### Results for crystals of space group C2/m that contain nickel: volume per atom, maximum zone-centre phonon frequency without LO shift and Young's modulus

Below are 10 crystals of space group C2/m that contain nickel, each with its volume per atom, maximum zone-centre phonon frequency without LO shift and Young's modulus as calculated with MACE-MPA-0 in MACE 0.3.16.

```
crystal,volume per atom (Å³),"max. phonon at Γ, no LO shift (cm⁻¹)",Young's modulus (GPa)
Mn3NiTe4,22.0,151.8,50.55
In2Ni3Bi2,19.8,178.2,69.85
Fe4NiPd2Pt,13.4,246.9,195.32
Fe2Ni3,11.3,248.6,214.42
Fe3Ni8Ru,11.5,271.3,263.07
CsYNi4As4,21.1,290.1,56.24
NiRuSi4,14.1,370.7,114.92
SrHfNi4Si4,15.0,375.7,151.07
La2AlNiO6,11.6,564.1,127.22
CoNiB2,7.9,701.3,296.71
```

Where the volume per atom is larger, the Young's modulus is mostly lower. Fe4NiPd2Pt departs from this tendency: its volume per atom is larger than that of La2AlNiO6 (13.4 Å³ against 11.6 Å³), yet its Young's modulus is higher (195.32 GPa against 127.22 GPa). For Fe3Ni8Ru and La2AlNiO6, the Young's modulus differs clearly (263.07 GPa and 127.22 GPa), although the volume per atom is nearly the same (11.5 Å³ and 11.6 Å³).